Computed mean nearest-neighbour distance and band gap for crystals of space group R-3m

This table brings together 7 crystals of space group R-3m and reports their mean nearest-neighbour distance and band gap, which we compute with WC in GPAW 26.7.0.

```
crystal	mean nearest-neighbour distance (Å)	band gap (eV)
MgTe2	2.8306	0.000
TaNb	2.8266	0.000
As	2.5388	0.000
NiCu	2.4815	0.000
CrFe3	2.4244	0.000
MgZnO2	2.1130	2.590
InAgO2	2.0920	0.262
```

- On the whole, the band gap falls as the mean nearest-neighbour distance rises: where the mean nearest-neighbour distance is larger, the band gap is mostly smaller.
- MgZnO2 and InAgO2 run against this trend: MgZnO2 has the larger mean nearest-neighbour distance (2.1130 Å against 2.0920 Å), yet its band gap is larger, 2.590 eV against 0.262 eV.
- With almost equal mean nearest-neighbour distance (2.1130 Å for MgZnO2, 2.0920 Å for InAgO2), the two crystals still reach quite different values of band gap, 2.590 eV and 0.262 eV.
- The mean nearest-neighbour distance ranges from 2.0920 Å for InAgO2 to 2.8306 Å for MgTe2.